This table holds the volume per atom, longitudinal speed of sound and Poisson's ratio of 6 crystals of three elements. All values were computed in CP2K at the PBE+D3 level.

```
crystal          volume per atom (Å³)  longitudinal speed of sound (km/s)  Poisson's ratio
MgCd3O4 (Pm-3m)                12.838                                 5.4             0.32
LiSbS2 (R-3m)                  20.332                                 4.8             0.24
In2BP3 (I-4m2)                 20.523                                 5.4             0.29
Ga4Sb3P (P-43m)                27.255                                 4.4             0.23
CsRbH2 (R-3m)                  29.890                                 2.5             0.19
CsRbCl2 (R-3m)                 41.921                                 2.7             0.27
```

The largest volume per atom in the set belongs to CsRbCl2 at 41.921 Å³, the smallest to MgCd3O4 at 12.838 Å³. Crystals with a higher longitudinal speed of sound mostly have a smaller volume per atom, though not in every case. This does not hold for In2BP3 against LiSbS2. With 5.4 km/s its longitudinal speed of sound is higher than the 4.8 km/s of LiSbS2, but its volume per atom is larger: 20.523 Å³ compared with 20.332 Å³.